Crystals that contain silver compared by minimum direct gaps

The table below lists the minimum direct gaps of 11 crystals that contain silver, calculated with r2SCAN in the unnamed code. Relaxation of the crystal structures had been carried out with PBEsol beforehand. No calculation is behind the mean atomic mass. It is fixed by the formula.

\begin{tabular}{lrrr}
\hline
crystal & structure & minimum direct gap (eV) & mean atomic mass (u) \\
\hline
CrAg6GeS8 & Pm & 0.628 & 64.27 \\
AgGaS2 & I-42d & 1.508 & 60.43 \\
Ag2AsO3F & C2/c & 0.434 & 51.09 \\
LuAgAs4O12 & P-1 & 1.093 & 43.03 \\
Ag2P2Te3S3 & Cm & 0.441 & 75.67 \\
In2CuAgS4 & I-4 & 0.448 & 66.16 \\
LuNb4AgO12 & P-1 & 2.638 & 47.03 \\
LuV4AgO12 & P-1 & 1.622 & 37.70 \\
Sc2CuAgS4 & I-4 & 1.780 & 48.70 \\
Na4AgBr2F3 & Immm & 2.177 & 41.66 \\
Ag2O & Pn-3m & 0.287 & 77.25 \\
\hline
\end{tabular}

The largest minimum direct gap in the table belongs to LuNb4AgO12 (2.638 eV), the smallest to Ag2O (0.287 eV). Mean atomic mass and minimum direct gap tend to move in opposite directions here, with some exceptions. Compare LuNb4AgO12 with LuV4AgO12. The mean atomic mass of LuNb4AgO12 is higher (47.03 u against 37.70 u), yet its minimum direct gap (2.638 eV) is larger than that of LuV4AgO12 (1.622 eV). Averaged over the 3 crystals that contain lutetium, the minimum direct gap is 1.784 eV, against 0.963 eV for the rest.